**Minimum direct gap, elastic constant C13 and elastic constant C11 across a set of crystals that contain sodium**

This table covers 15 crystals that contain sodium. For each crystal it gives minimum direct gap, elastic constant C13 and elastic constant C11. The values come from PBEsol calculations run in the unnamed plane-wave code.

| crystal | minimum direct gap (eV) | C13 (GPa) | C11 (GPa) |
|---|---|---|---|
| NaLaZr2O6 (P4/mmm) | 3.3 | 106.0 | 310.36 |
| NaLaSn2O6 (P4/mmm) | 2.2 | 97.6 | 301.71 |
| NaTaO3 (R3c) | 2.8 | 84.5 | 258.94 |
| NaAuRe2O8 (I-4) | 1.2 | 36.5 | 55.55 |
| KNa2CuO2 (I4mm) | 1.9 | 34.7 | 75.32 |
| Na2AlGaS4 (I-4) | 3.0 | 31.8 | 80.66 |
| NaInS2 (R-3m) | 2.0 | 26.1 | 108.33 |
| NaMgP (P4/nmm) | 1.6 | 22.9 | 86.95 |
| BaNa2SiS4 (I-42m) | 2.8 | 21.7 | 71.34 |
| NaAlTe2 (I-42d) | 2.2 | 20.2 | 48.01 |
| Na2LiCuS2 (P-6m2) | 0.6 | 19.3 | 117.03 |
| Na2PdC2 (P-3m1) | 0.8 | 16.2 | 47.18 |
| Na3BrCl2 (P-6m2) | 3.8 | 11.7 | 39.62 |
| Na5BrCl4 (I4/mmm) | 4.6 | 10.9 | 42.84 |
| NaSbTe2 (P3m1) | 0.4 | 5.0 | 34.73 |

The minimum direct gap is largest for Na5BrCl4 (4.6 eV) and smallest for NaSbTe2 (0.4 eV). The minimum direct gap does not follow the elastic constant C13 in any clear way here.